## Computed band gap and volume per atom across crystals that contain oxygen

Here you will find 9 crystals that contain oxygen together with their band gap and volume per atom. Every value comes from an r2SCAN calculation run in VASP.

\begin{tabular}{lrr}
\hline
crystal & band gap (eV) & volume per atom (Å³) \\
\hline
WO2 (P2\_1/c) & 0.00 & 10.0 \\
In4AgAu3O8 (Imm2) & 0.25 & 14.8 \\
Mg4Bi2O (I4/mmm) & 0.24 & 20.2 \\
TaRuO4 (Pmmm) & 0.00 & 11.2 \\
Ba2SO (Pmma) & 1.70 & 26.1 \\
Ba3Ta2SnO9 (P6\_3/mmc) & 2.42 & 16.4 \\
Li4GeCO6 (C2) & 4.99 & 9.7 \\
TaFeO4 (P2/c) & 1.37 & 10.9 \\
MgZrO3 (cubic perovskite) & 1.40 & 13.6 \\
\hline
\end{tabular}

For these crystals, band gap and volume per atom vary largely independently of each other. At the upper end of the volume per atom range is Ba2SO, with 26.1 Å³. At the lower end is Li4GeCO6, with 9.7 Å³.